### Computed Fermi velocity and net spin moment per atom in crystals that contain selenium

For this exercise I calculated the Fermi velocity and net spin moment per atom of 10 crystals that contain selenium with PBE, running VASP, and collected the results in the table below. The mean atomic mass in the table is not a result of the calculations. It follows from the formula alone.

```
crystal     structure  mean Fermi velocity (×10⁵ m/s)  net moment per atom (μB)  mean atomic mass (u)
DyTlTeSe          R3m                             0.7                      1.21                 143.4
LiErSe2          R-3m                             0.9                      0.72                  83.0
Eu2SeS           R-3m                             1.4                      3.49                 103.7
Mn2TeSe           R3m                             1.7                      2.47                  79.1
CoSe        NiAs type                             3.3                      0.00                  69.0
CoCuSe2          P3m1                             3.4                      0.34                  70.1
MnZnTeSe         P3m1                             3.5                      1.20                  81.7
MnCuSe2          P3m1                             3.6                      1.05                  69.1
CrSe      zinc blende                             4.2                      2.00                  65.5
MnCrSe2        P4/mmm                             5.5                      2.14                  66.2
```

As a rule, where the mean atomic mass is higher, the Fermi velocity is lower. Compare MnZnTeSe with CoSe: with mean atomic mass values of 81.7 u and 69.0 u, the mean atomic mass of MnZnTeSe is higher. Its Fermi velocity, however, is higher, at 3.5 ×10⁵ m/s against 3.3 ×10⁵ m/s.

The Fermi velocity ranges from 0.7 ×10⁵ m/s for DyTlTeSe up to 5.5 ×10⁵ m/s for MnCrSe2. LiErSe2 and MnZnTeSe have nearly the same mean atomic mass (83.0 u and 81.7 u) but clearly different Fermi velocities (0.9 ×10⁵ m/s and 3.5 ×10⁵ m/s).